The table below lists the band gap, mean nearest-neighbour distance and surface energy of 10 films that contain arsenic, all calculated at the PBEsol level with the unnamed code.

```
crystal	crystal structure	film	band gap (eV)	mean nearest-neighbour distance (Å)	surface energy (J/m²)
NiAsP(010)	Pca2_1	11.1 Å	0.0	2.2330	0.98
Al2GaBSb2As2(010)	Cm	6.0 Å	0.0	2.3173	0.70
In5As3N2(11-20)	R3m	5.9 Å	0.3	2.3209	0.49
AsP(11-20)	R3m	16.3 Å	0.0	2.3479	0.74
Al2InAs2P(100)	I-4m2	10.1 Å	0.6	2.4350	0.76
TiAs(11-20)	P6_3/mmc	5.4 Å	0.0	2.4401	1.65
Cd4As2S(11-20)	P3m1	6.7 Å	1.0	2.5022	0.26
Nb2AsP(010)	Pc	4.8 Å	0.0	2.5075	1.96
LaAs2(010)	P2_1/c	13.7 Å	0.0	2.6468	0.81
Sr2As(100)	I4/mmm	11.9 Å	0.0	3.1583	0.50
```

At 3.1583 Å, the mean nearest-neighbour distance of Sr2As(100) is the largest in the table, whereas that of NiAsP(010), at 2.2330 Å, is the smallest. As far as these crystals are concerned, the mean nearest-neighbour distance and the band gap seem to vary independently. Consider Cd4As2S(11-20) and Nb2AsP(010). Their mean nearest-neighbour distances are nearly equal, 2.5022 Å against 2.5075 Å, whereas their band gaps, 1.0 eV against 0.0 eV, are not.